For 13 zirconium vacancies, I calculated the maximum shift of a host atom, defect formation energy and outward shift of the neighbours with PET-OMat-S as implemented in UPET 0.3.1. The results are collected in the following table.

| crystal | crystal structure | defect | max. shift of a host atom (Å) | defect formation energy (eV) | mean outward shift of neighbours (Å) |
|---|---|---|---|---|---|
| Zr3TaC4 | R-3m | Zr vacancy (site 2 of 2), cell of 31 atoms | 0.09 | 8.380 | 0.08 |
| ZrNCl | – | Zr vacancy, sheet, cell of 23 atoms | 0.13 | 12.045 | 0.10 |
| ZrHfTi2N4 | Pmmm | Zr vacancy, cell of 31 atoms | 0.10 | 3.185 | 0.00 |
| Zr3N4 | I-43d | Zr vacancy, cell of 27 atoms | 0.67 | 11.191 | 0.42 |
| ZrHfC2 | P4/mmm | Zr vacancy, cell of 31 atoms | 0.11 | 8.767 | 0.11 |
| ZrW2 | I4_1/amd | Zr vacancy, −2.4% biaxial strain in the (001) plane, cell of 23 atoms | 0.04 | 4.876 | -0.01 |
| Zr2Sb | I4/mmm | Zr vacancy (8-fold site), cell of 29 atoms | 0.32 | 0.938 | -0.15 |
| Zr6AlSiC4 | P-6m2 | Zr vacancy (site 1 of 3), cell of 35 atoms | 0.43 | 5.387 | 0.13 |
| Zr3GeO8 | I-42m | Zr vacancy (4-fold site), cell of 23 atoms | 0.30 | 16.079 | 0.04 |
| Ba2ZrSnO6 | P4/mmm | Zr vacancy, cell of 39 atoms | 0.16 | 15.620 | 0.12 |
| Zr2Al | P6_3/mmc | Zr vacancy (11-fold site), cell of 35 atoms | 0.11 | 2.335 | -0.07 |
| Zr2SiGeS2 | P-4m2 | Zr vacancy, cell of 23 atoms | 0.10 | 4.077 | 0.00 |
| Zr2PtIr3Si4 | P-4m2 | Zr vacancy, cell of 29 atoms | 0.05 | 3.437 | 0.00 |

Of the crystals in the table, the Zr vacancy in Zr3N4 has the largest outward shift of the neighbours (0.42 Å) and the Zr vacancy in Zr2Sb the smallest (-0.15 Å). There is a general tendency for the defect formation energy to be higher when the outward shift of the neighbours is larger. The tendency does not hold for the Zr vacancy in Zr6AlSiC4 and the Zr vacancy in Zr3GeO8. The outward shift of the neighbours of the Zr vacancy in Zr6AlSiC4 is larger (0.13 Å, against 0.04 Å for the Zr vacancy in Zr3GeO8). Its defect formation energy is lower (5.387 eV, against 16.079 eV). I find a mean outward shift of the neighbours of 0.17 Å for the 3 crystals that contain nitrogen, and 0.03 Å for the rest. Defect energies refer to neutral defects, with atoms exchanged with the pure elements.